## Crystals that contain selenium compared by density, mean nearest-neighbour distance and formation energy

The table lists the density, mean nearest-neighbour distance and formation energy of 13 crystals that contain selenium, calculated with LDA in VASP. The mean atomic mass does not come from the calculations. It follows from the formula.

| crystal | structure | mean atomic mass (u) | density (g/cm³) | mean nearest-neighbour distance (Å) | formation energy (eV/atom) |
|---|---|---|---|---|---|
| Hg7Te5SeS | Cm | 153.80 | 8.139 | 2.6834 | -0.15 |
| BiAsTe2Se | R3m | 123.61 | 7.404 | 2.9014 | -0.16 |
| Hg2SeS | P3m1 | 128.05 | 8.031 | 2.5652 | -0.21 |
| Ge4SnSe3S2 | R3m | 71.03 | 5.565 | 2.6545 | -0.31 |
| Ge3SnSe2S6 | R-3m | 57.24 | 4.675 | 2.4404 | -0.32 |
| Si4Se7S | P3m1 | 58.10 | 4.757 | 2.4059 | -0.40 |
| WSe2 | R3m | 113.93 | 9.628 | 2.5141 | -0.60 |
| WSeS | P-6m2 | 98.29 | 8.897 | 2.4535 | -0.80 |
| La2AlRuSe6 | P4/mmm | 87.97 | 6.500 | 2.5937 | -0.92 |
| Ta3Pb3SeS5 | P31m | 116.98 | 9.150 | 2.5628 | -0.98 |
| Hf3NbSe8 | C2/m | 105.01 | 7.651 | 2.5704 | -1.06 |
| TiSe | NiAs type | 63.42 | 6.521 | 2.5525 | -1.25 |
| MgSe | rock salt | 51.64 | 4.364 | 2.6985 | -1.30 |

WSe2 has the highest density in the table, 9.628 g/cm³, and MgSe the lowest, 4.364 g/cm³. The table shows a tendency for the mean atomic mass to increase with the density. WSeS and BiAsTe2Se go against this tendency: WSeS has the higher density (8.897 g/cm³ against 7.404 g/cm³), yet its mean atomic mass is lower (98.29 u against 123.61 u). Why is BiAsTe2Se less dense despite its heavier atoms? Each atom of BiAsTe2Se occupies 27.724 Å³, while an atom of WSeS occupies 18.344 Å³, and this larger volume outweighs the higher mass.